**Worked example: density of states near the Fermi level, mean nearest-neighbour distance and work function of films with (001) faces**

In this example, 8 films with (001) faces are compared. Their density of states near the Fermi level, mean nearest-neighbour distance and work function were calculated with PBEsol, using CP2K 2026.2.

```
crystal        crystal structure                     film  DOS within 0.2 eV of the Fermi level (states/eV per atom)  mean nearest-neighbour distance (Å)  work function (eV)
VB(001)                        –    9 Å, V at the surface                                                        0.4                                 1.97               4.102
HfN(001)               rock salt                   13.5 Å                                                        0.3                                 2.19               2.223
Ir3SiGe2(001)                  –   9 Å, Si at the surface                                                        0.4                                 2.42               4.905
Al4CuRh(001)                   –  13 Å, Rh at the surface                                                        0.4                                 2.55               4.597
AuSn4(001)                     –  10 Å, Sn at the surface                                                        0.4                                 2.80               4.276
SnSb(001)              rock salt                    6.1 Å                                                        0.5                                 2.96               4.703
In(001)                        –   7 Å, In at the surface                                                        0.5                                 3.27               4.169
InSb2(001)                     –   7 Å, Sb at the surface                                                        0.8                                 3.31               4.697
```

It can be seen that density of states near the Fermi level and mean nearest-neighbour distance mostly rise together: the crystals with a higher density of states near the Fermi level usually have a larger mean nearest-neighbour distance. The trend does not hold everywhere. Compared with HfN(001), VB(001) has a higher density of states near the Fermi level (0.4 states/eV per atom against 0.3 states/eV per atom), but its mean nearest-neighbour distance is smaller (1.97 Å against 2.19 Å). The smallest mean nearest-neighbour distance in this set, 1.97 Å, belongs to VB(001), and the largest mean nearest-neighbour distance, 3.31 Å, belongs to InSb2(001).